**Volume per atom and maximum zone-centre phonon frequency without LO shift in crystals that contain indium**

Below are 7 crystals that contain indium. For each, the volume per atom and maximum zone-centre phonon frequency without LO shift are given. The values come from PBE+D3(BJ) calculations in the unnamed code.

```
crystal,structure,volume per atom (Å³),"max. phonon at Γ, no LO shift (cm⁻¹)"
GaInSeS,P3m1,25.221,304.50
Ga2In2Se3S,P3m1,26.108,290.63
InS,C2/m,22.985,290.18
GaInSe3,R3m,25.415,284.76
GaIn3Se4,P3m1,28.049,255.57
Zn3In2Te6,P3m1,30.722,206.05
InSbTeSe2,R3m,27.504,185.94
```

- The maximum zone-centre phonon frequency without LO shift and the volume per atom tend to move in opposite directions. A higher maximum zone-centre phonon frequency without LO shift usually comes with a smaller volume per atom.
- An exception: GaInSeS has a higher maximum zone-centre phonon frequency without LO shift than InS (304.50 cm⁻¹ against 290.18 cm⁻¹). Its volume per atom is larger all the same (25.221 Å³ against 22.985 Å³).
- The volume per atom is largest for Zn3In2Te6, 30.722 Å³, and smallest for InS, 22.985 Å³.
- Of the crystals listed, 3 contain sulfur. Mean volume per atom: 24.771 Å³. Mean for the remainder: 27.922 Å³.